**Data set: density of states near the Fermi level and work function of films that contain tungsten**

The table below covers 6 films that contain tungsten and gives the density of states near the Fermi level and work function of each. PBE calculations in the unnamed code supply every value.

```
crystal        crystal structure    film  DOS within 0.2 eV of the Fermi level (states/eV per atom)  work function (eV)
TaW2(001)                   Fmmm  13.6 Å                                                       0.63                 4.8
TaWMo2(010)                 Cmm2   4.6 Å                                                       1.03                 4.5
W3Si4Ge2(100)               C2/m  16.0 Å                                                       0.51                 4.5
W2MoN3(010)                   Cm   7.2 Å                                                       0.61                 4.5
HfWN2(11-20)               P-6m2   8.8 Å                                                       0.48                 4.2
TiW2(100)                   C2/m   3.9 Å                                                       1.35                 3.9
```

At 4.8 eV, the work function of TaW2(001) is the largest in the table. TiW2(100) sits at the other end with 3.9 eV. The work function and the density of states near the Fermi level show no clear relation in this table.